The table lists the bulk modulus, transverse speed of sound, Young's modulus and density of 14 crystals of space group Pm, calculated with PET-OMat-S in UPET.

| crystal | bulk modulus (GPa) | transverse speed of sound (km/s) | Young's modulus (GPa) | density (g/cm³) |
|---|---|---|---|---|
| CsK3Ag2Bi2 | 14 | 1.1 | 14.69 | 4.62 |
| Fe3NiSb3As5 | 99 | 2.7 | 139.87 | 7.61 |
| Ni2PdRuGe4 | 136 | 2.3 | 122.44 | 8.61 |
| HfTiSiGe | 137 | 3.1 | 191.88 | 8.11 |
| Co2NiPdGe4 | 139 | 2.5 | 142.84 | 8.39 |
| Zr2HfNbSi4 | 152 | 3.7 | 237.22 | 6.92 |
| VPt7Si5Ge3 | 155 | 2.2 | 146.76 | 11.70 |
| PdPtSi2 | 157 | 2.6 | 169.95 | 9.76 |
| VNi2PtSi4 | 158 | 2.6 | 126.87 | 7.08 |
| Nb3Ir3Si2GeSn | 171 | 1.8 | 95.57 | 10.40 |
| PdIrGe | 180 | 1.8 | 118.78 | 13.33 |
| MnFe4Co3Pt2 | 186 | 2.5 | 180.67 | 11.08 |
| MnCoNi2B4 | 260 | 4.2 | 325.23 | 7.13 |
| Hf5WMo2N8 | 289 | 3.9 | 468.44 | 12.83 |

The highest transverse speed of sound in the table belongs to MnCoNi2B4 (4.2 km/s), the lowest to CsK3Ag2Bi2 (1.1 km/s). The Young's modulus generally follows the transverse speed of sound: a higher transverse speed of sound mostly comes with a higher Young's modulus. Compare Fe3NiSb3As5 and MnFe4Co3Pt2: the transverse speed of sound is 2.7 km/s for Fe3NiSb3As5 and 2.5 km/s for MnFe4Co3Pt2, yet the Young's modulus of Fe3NiSb3As5, 139.87 GPa, is lower than that of MnFe4Co3Pt2, 180.67 GPa. VNi2PtSi4 and VPt7Si5Ge3 also break the tendency: VNi2PtSi4 has the higher transverse speed of sound, 2.6 km/s compared with 2.2 km/s, while its Young's modulus of 126.87 GPa is lower than the 146.76 GPa of VPt7Si5Ge3. For the 3 crystals that contain hafnium, the mean transverse speed of sound comes to 3.6 km/s. The remaining crystals average 2.4 km/s.